For 11 crystals that contain zinc the table gives density of states near the Fermi level and formation energy, each value calculated at the r2SCAN level with VASP.

| crystal | DOS within 0.2 eV of the Fermi level (states/eV per atom) | formation energy (eV/atom) |
|---|---|---|
| ZnBePb2As4 (I-42m) | 0.05 | -0.1147 |
| ZnSi2GeN4 (I-4) | 0.08 | -0.5426 |
| Zn2SeS (P4/nmm) | 0.16 | -0.5854 |
| ZnBe6Ni (R-3m) | 0.18 | -0.0835 |
| ZnPd (P4/mmm) | 0.21 | -0.5896 |
| Zn4Te2SeS (C2/m) | 0.24 | -0.3665 |
| MgZn2 (C2/c) | 0.24 | -0.0324 |
| Zn5Te3Se2 (C2/m) | 0.30 | -0.3303 |
| Li6ZnCu (P-6m2) | 0.37 | -0.0115 |
| ZnHgP (half-Heusler) | 0.54 | 0.3197 |
| ZnCuIN (R3m) | 0.75 | 0.3812 |

The formation energy and the density of states near the Fermi level go the same way on the whole, in that the higher the one, the higher the other, as a rule rather than without fail. The tendency does not hold for every pair. ZnBePb2As4 has the higher formation energy (-0.1147 eV/atom against -0.5896 eV/atom for ZnPd), yet its density of states near the Fermi level of 0.05 states/eV per atom is lower than that of ZnPd, at 0.21 states/eV per atom. If you run down the column, ZnCuIN has the highest density of states near the Fermi level at 0.75 states/eV per atom, and ZnBePb2As4 has the lowest at 0.05 states/eV per atom.